Calculations with the unnamed code at the HSE06 level yielded the density, mean nearest-neighbour distance and density of states near the Fermi level reported below for 9 crystals that contain zirconium. The column of mean atomic masses is derived from the formulas and is not a result of the calculations.

\begin{tabular}{lrrrr}
\hline
crystal & density (g/cm³) & mean atomic mass (u) & mean nearest-neighbour distance (Å) & DOS within 0.2 eV of the Fermi level (states/eV per atom) \\
\hline
Zr3Ti3SiGe2 (P-62m) & 6.13 & 65.62 & 2.670 & 0.429 \\
Zr2S (P6\_3/mmc) & 5.90 & 71.50 & 2.640 & 0.305 \\
ZrTi2C3 (Immm) & 5.61 & 37.17 & 2.183 & 0.103 \\
ZrHfNb2N4 (P3m1) & 9.61 & 63.94 & 2.208 & 0.152 \\
ZrCo2Si2 (I4/mmm) & 6.72 & 53.05 & 2.342 & 0.292 \\
ZrTa3C4 (Cmmm) & 12.42 & 85.26 & 2.231 & 0.244 \\
ZrTaC2 (R-3m) & 10.38 & 74.05 & 2.259 & 0.233 \\
ZrPt8 (I4/mmm) & 19.58 & 183.54 & 2.786 & 0.715 \\
BaNaZr2O6 (P4/mmm) & 5.04 & 43.88 & 2.252 & 0.442 \\
\hline
\end{tabular}

The density of states near the Fermi level and the mean nearest-neighbour distance tend to increase together, so that crystals whose density of states near the Fermi level is higher mostly show a larger mean nearest-neighbour distance. For BaNaZr2O6 and Zr2S the tendency does not hold. With 0.442 states/eV per atom, the density of states near the Fermi level of BaNaZr2O6 is higher than the 0.305 states/eV per atom of Zr2S, yet its mean nearest-neighbour distance, 2.252 Å, is smaller than 2.640 Å.